This table covers 18 crystals of space group Cmmm. For each, the density and volume per atom were computed with r2SCAN. The unnamed code was used.

| crystal | density (g/cm³) | volume per atom (Å³) |
|---|---|---|
| Sr3Ca3V4O14 | 4.751 | 11.81 |
| Hf3NbO8 | 9.813 | 10.67 |
| URuB4 | 10.575 | 10.01 |
| ZrTi2C | 5.184 | 15.94 |
| AlWO4 | 7.682 | 9.90 |
| ZrTi2O | 5.692 | 14.80 |
| Ta2O5 | 7.604 | 13.79 |
| Sc4AlInN6 | 5.029 | 11.16 |
| LaWO4 | 7.409 | 14.45 |
| Ti3NbO8 | 5.321 | 9.48 |
| ZrHf3O8 | 9.638 | 10.84 |
| LuWO4 | 9.341 | 12.53 |
| Hf3SnO8 | 10.011 | 10.81 |
| NbGe3O8 | 6.351 | 9.56 |
| Hf3TiO8 | 9.460 | 10.41 |
| UOsB4 | 12.942 | 10.08 |
| AlGa4InN6 | 7.108 | 9.83 |
| NiCu9Pt2 | 11.700 | 12.07 |

In this table, no clear relation is seen between density and volume per atom. Density is the mean atomic mass divided by the volume per atom. With the mass in u and the volume in Å³, the quotient is multiplied by 1.6605 to give g/cm³.

Calculations of this kind do not show whether all of these crystals can be made. Some of them exist only on paper.